Comparing maximum atomic spin moment, degree of spin polarisation near the Fermi level and Fermi velocity across crystals of space group P-3m1

All of the numbers in the following table come from calculations with PBEsol, run in VASP. They give the maximum atomic spin moment, degree of spin polarisation near the Fermi level and Fermi velocity of 7 crystals of space group P-3m1. For these calculations we started from crystal structures that had been relaxed with PBE.

```
crystal  max. spin moment of an atom (μB)  degree of spin polarisation (%)  mean Fermi velocity (×10⁵ m/s)
CrNiTe2                             3.042                               29                            3.74
NbMnAs2                             2.796                               25                            3.13
TiCrS2                              3.069                               11                            2.93
TiCrSe2                             3.521                                4                            2.74
Fe2Ni                               2.567                               71                            2.58
TiCrTe2                             3.598                                0                            2.54
TiCrO2                              3.550                               29                            1.84
```

Reading down the column, we find that the degree of spin polarisation near the Fermi level is highest for Fe2Ni, at 71 %, and lowest for TiCrTe2, at 0 %. There is a clear inverse trend between the maximum atomic spin moment and the degree of spin polarisation near the Fermi level. On the whole, the crystals with a larger maximum atomic spin moment show a lower degree of spin polarisation near the Fermi level. We should not expect the rule to hold for every pair. For TiCrO2 and TiCrS2, the maximum atomic spin moment values are 3.550 μB and 3.069 μB, so TiCrO2 has the larger one, but the degree of spin polarisation near the Fermi level values are 29 % and 11 %, and the degree of spin polarisation near the Fermi level of TiCrO2 is higher. Averaged over the 4 crystals that contain titanium, the degree of spin polarisation near the Fermi level is 11 %. For all the other crystals, the average is 42 %.